**Calculated change in volume per atom and distance to the site's neighbours of point defects in crystals that contain selenium**

Below are the change in volume per atom and distance to the site's neighbours of 9 point defects in crystals that contain selenium. All values come from calculations with PBEsol in VASP 6.6.1.

```
crystal      crystal structure                                             defect  change in volume (%)  mean distance to neighbours (Å)
PdSeS                   P2_1/c                                             25% Ir                 -7.36                             2.36
Cd4TeSe3                  Pmm2                                             25% Al                 -2.87                             2.50
SnSeS                     Imma                         Cr-doped, cell of 24 atoms                 -2.71                             2.42
Ir2Se3                    Pbcn                                           6.25% Co                 -0.74                             2.42
Se                          C2  4.17% Bi, +2% biaxial strain in the (11-20) plane                  0.65                             2.76
Zn2SeS                    P3m1     25% As, +3% biaxial strain in the (0001) plane                  0.73                             2.42
Cd3Hg3Se4S2               P3m1                                           8.33% Sb                  0.88                             2.72
Mg2HgSeS2                 P3m1                         Bi-doped, cell of 24 atoms                  1.35                             2.78
SnPbTeSe                   R3m                                           14.3% Cl                  1.55                             3.16
```

The largest change in volume per atom belongs to SnPbTeSe with 14.3% Cl, at 1.55 %. The smallest change in volume per atom belongs to PdSeS with 25% Ir, at -7.36 %. There is a general trend in the table. When the change in volume per atom is larger, the distance to the site's neighbours is in most cases larger as well. An exception can be seen in Ir2Se3 with 6.25% Co and Cd4TeSe3 with 25% Al. With a change in volume per atom of -0.74 % against -2.87 %, Ir2Se3 with 6.25% Co has the larger change in volume per atom, and still its distance to the site's neighbours is smaller: 2.42 Å against 2.50 Å for Cd4TeSe3 with 25% Al.